Calculated elastic constant C44, Young's modulus and volume per atom of crystals of space group P-3m1

The following table reports calculated elastic constant C44, Young's modulus and volume per atom for 8 crystals of space group P-3m1. The calculations were made with PET-OMat-S, and UPET 0.3.1 was used throughout. The mean atomic mass is not a result of the calculations. It follows directly from the chemical formula.

```
crystal    C44 (GPa)  Young's modulus (GPa)  mean atomic mass (u)  volume per atom (Å³)
TlIr2Ge2       31.83                  57.78                   147                 18.82
NiAuSb2        24.96                  80.14                   125                 20.90
Pb6SeS5        40.32                  65.56                   124                 27.53
InCu2Ag        32.22                  53.20                    87                 16.58
ZrCrN2        120.41                 306.48                    43                 10.86
LuScMn2O6      96.33                 182.25                    43                 11.92
VCr2N3        149.73                 305.99                    33                  8.75
Ga2FeF9        82.72                 132.62                    31                 14.30
```

Taken as a whole, the table shows a lower elastic constant C44 for crystals whose volume per atom is larger. Compare Pb6SeS5 and TlIr2Ge2: the volume per atom is larger for Pb6SeS5 (27.53 Å³ against 18.82 Å³), whereas the elastic constant C44 of Pb6SeS5 is higher (40.32 GPa against 31.83 GPa). This does not follow the tendency. Of the crystals in the table, VCr2N3 has the highest elastic constant C44, at 149.73 GPa, and NiAuSb2 the lowest, at 24.96 GPa.